Computed mean nearest-neighbour distance and work function for a set of films that contain cobalt

The table below lists the mean nearest-neighbour distance and work function of 10 films that contain cobalt, all calculated with PBEsol in VASP.

| crystal | crystal structure | film | mean nearest-neighbour distance (Å) | work function (eV) |
|---|---|---|---|---|
| NaCo2AgO4(010) | C2/m | 7.2 Å | 1.958 | 3.799 |
| CoNiS2(10-10) | P-3m1 | 5.8 Å | 2.225 | 5.369 |
| Co3Ge2(11-20) | P-6m2 | 7.8 Å | 2.326 | 4.895 |
| Al4Co3(001) | C2/m | 9.0 Å | 2.363 | 4.300 |
| CoMo2(101) | I4/mcm | 5.5 Å | 2.414 | 4.613 |
| AlGaCo2(110) | – | 8 Å, Ga at the surface | 2.419 | 4.958 |
| CoRh(11-20) | WC type | 7.9 Å | 2.452 | 4.527 |
| CoCuSn2(11-20) | P-3m1 | 6.0 Å | 2.524 | 4.448 |
| Al7Co(110) | P2/m | 4.8 Å | 2.531 | 4.138 |
| ZnCoTe2(10-10) | P-3m1 | 7.3 Å | 2.580 | 4.635 |

The mean nearest-neighbour distance is largest for ZnCoTe2(10-10) (2.580 Å) and smallest for NaCo2AgO4(010) (1.958 Å). Knowing the work function of a crystal here tells us little about its mean nearest-neighbour distance, since the two do not appear to be related in any clear way.